# Minimum optical phonon frequency, volume per atom and maximum zone-centre phonon frequency without LO shift of crystals of space group P4/mmm

Calculations with SevenNet-l3i5 in SevenNet 0.13.0 give the minimum optical phonon frequency, volume per atom and maximum zone-centre phonon frequency without LO shift of the 10 crystals of space group P4/mmm shown in the table.

| crystal | min. optical phonon at Γ (cm⁻¹) | volume per atom (Å³) | max. phonon at Γ, no LO shift (cm⁻¹) |
|---|---|---|---|
| NaBi | 76.4 | 29.1 | 122 |
| Ho2ZnPd | 59.6 | 22.0 | 124 |
| SrCaSn2Se6 | -125.3 | 29.0 | 247 |
| AlCo2Mo | -68.7 | 12.5 | 312 |
| Co2Cu | -116.4 | 14.0 | 334 |
| Al4CoCu2Rh | 18.3 | 12.9 | 334 |
| CaFe2PbO6 | -86.7 | 11.7 | 503 |
| HfNb2Pb3O9 | -70.4 | 14.1 | 585 |
| La2SnPbO6 | -238.1 | 15.9 | 646 |
| ZrTi2Pb3O9 | -238.9 | 13.4 | 709 |

As a rule, though not without exception, a crystal with a higher maximum zone-centre phonon frequency without LO shift has a lower minimum optical phonon frequency. The trend does not hold for every pair. HfNb2Pb3O9 has the higher maximum zone-centre phonon frequency without LO shift (585 cm⁻¹ against 247 cm⁻¹), yet its minimum optical phonon frequency is higher than that of SrCaSn2Se6 (-70.4 cm⁻¹ against -125.3 cm⁻¹). The maximum zone-centre phonon frequency without LO shift is highest for ZrTi2Pb3O9 and lowest for NaBi, at 709 cm⁻¹ and 122 cm⁻¹ respectively.

A phonon frequency reported as negative in the table is an imaginary frequency. We conclude that the structure cannot be stable in the form considered.